Bulk modulus and minimum direct gap of crystals of three elements

This table covers 6 crystals of three elements. For each crystal it gives the bulk modulus and minimum direct gap. The values come from calculations with PW91, run in Quantum ESPRESSO 7.5.

```
crystal         structure  bulk modulus (GPa)  minimum direct gap (eV)
CaTiO3   cubic perovskite                 177                      2.4
ScNiBi       half-Heusler                  91                      0.9
BaTiO3   cubic perovskite                 166                      1.9
PbTiO3   cubic perovskite                 175                      1.7
SrTiO3   cubic perovskite                 172                      2.2
YNiBi        half-Heusler                  81                      0.4
```

The minimum direct gap ranges from 0.4 eV for YNiBi to 2.4 eV for CaTiO3. Where the minimum direct gap is larger, the bulk modulus is usually higher too.

Compare BaTiO3 with PbTiO3. The minimum direct gap is larger for BaTiO3 (1.9 eV against 1.7 eV). The bulk modulus is lower for BaTiO3 (166 GPa against 175 GPa). This runs against the tendency. In the series CaTiO3 2.4 eV, SrTiO3 2.2 eV, BaTiO3 1.9 eV, one element is replaced by the next one down its group. The minimum direct gap decreases with each step.